### Calculated outward shift of the neighbours and gap between filled and empty levels for point defects in crystals that contain aluminium

For 11 point defects in crystals that contain aluminium, the outward shift of the neighbours and gap between filled and empty levels were calculated with PBEsol in the unnamed code. The results are listed in the table below.

<table>
<tr><th>crystal</th><th>crystal structure</th><th>defect</th><th>mean outward shift of neighbours (Å)</th><th>gap between filled and empty levels (eV)</th></tr>
<tr><td>Cs3AlF6</td><td>Fm-3m</td><td>Al vacancy, cell of 39 atoms</td><td>0.42</td><td>0.339</td></tr>
<tr><td>Ta3Al3N8</td><td>Pm</td><td>Al vacancy (site 3 of 3), cell of 41 atoms</td><td>0.25</td><td>0.000</td></tr>
<tr><td>Al2In2BiP3</td><td>Pm</td><td>Bi-on-In antisite (next to 1 Bi and 3 P), cell of 32 atoms</td><td>0.19</td><td>0.217</td></tr>
<tr><td>AlGa2InO6</td><td>R3</td><td>In-on-Al antisite, cell of 40 atoms</td><td>0.17</td><td>2.550</td></tr>
<tr><td>ScAlN2</td><td>C2/m</td><td>Al vacancy (site 2 of 2), cell of 23 atoms</td><td>0.15</td><td>0.000</td></tr>
<tr><td>LiAlO2</td><td>R-3m</td><td>Al vacancy, cell of 63 atoms</td><td>0.12</td><td>0.000</td></tr>
<tr><td>BaAl2B2O7</td><td>R32</td><td>Ba vacancy, cell of 47 atoms</td><td>0.12</td><td>0.000</td></tr>
<tr><td>Al2O3</td><td>R-3c</td><td>O vacancy, cell of 39 atoms</td><td>-0.04</td><td>4.047</td></tr>
<tr><td>ZnAl3GaCdO8</td><td>R3m</td><td>O vacancy (next to 3 Al and 1 Zn), cell of 27 atoms</td><td>-0.06</td><td>1.498</td></tr>
<tr><td>Al3SbAsP</td><td>Cm</td><td>Al-on-Sb antisite, cell of 54 atoms</td><td>-0.09</td><td>0.062</td></tr>
<tr><td>Al2Ga4As5N</td><td>Pm</td><td>As vacancy (site 2 of 5), cell of 23 atoms</td><td>-0.20</td><td>0.000</td></tr>
</table>

The 5 crystals that contain oxygen have a mean gap between filled and empty levels of 1.619 eV. For the others the mean is 0.103 eV. Sorted by outward shift of the neighbours, the crystals show no systematic order in gap between filled and empty levels.